In the table, 14 crystals that contain chromium appear with their elastic constant C33, shear modulus, density and elastic constant C11. Each value was calculated with PET-OMat-S in UPET.

```
crystal     structure  C33 (GPa)  shear modulus (GPa)  density (g/cm³)  C11 (GPa)
HfCrCN           P3m1        677                183.1            10.49     516.72
CrW2MoN4         P3m1        662                179.4            12.08     531.51
Ti2CrB2        P4/mbm        392                165.0             5.25     429.16
HfCrCN            R3m        380                140.1            10.02     432.46
Ta3Cr3N4         P4mm        464                138.7            11.63     509.25
ZrCr2N3         P-3m1        280                128.6             6.61     391.63
VCr4N5           R-3m        343                122.8             6.22     393.64
TaCrC2            P-6        575                100.2            10.08     393.77
TaNbCr2C2        P3m1        394                 98.9             9.27     410.24
Sr2HfCrO6      P4/mmm        334                 92.5             6.40     272.07
TaCrAl10         P312        201                 73.4             4.46     180.47
LaCrFeO4          R3m        177                 37.8             5.17     165.02
MnCrBi2         P-3m1         71                 27.6             9.34      88.79
Cs4CrPtF12       R-3m         22                  5.7             4.29      22.40
```

- In this set, the density ranged from 4.29 g/cm³ for Cs4CrPtF12 to 12.08 g/cm³ for CrW2MoN4.
- When the crystals were compared by density and by elastic constant C33, a higher density was mostly matched by a higher elastic constant C33.
- Comparing MnCrBi2 with Ti2CrB2 gave a counterexample. The density of MnCrBi2, 9.34 g/cm³, was higher than that of Ti2CrB2, 5.25 g/cm³, whereas its elastic constant C33, 71 GPa, was lower than the 392 GPa found for Ti2CrB2.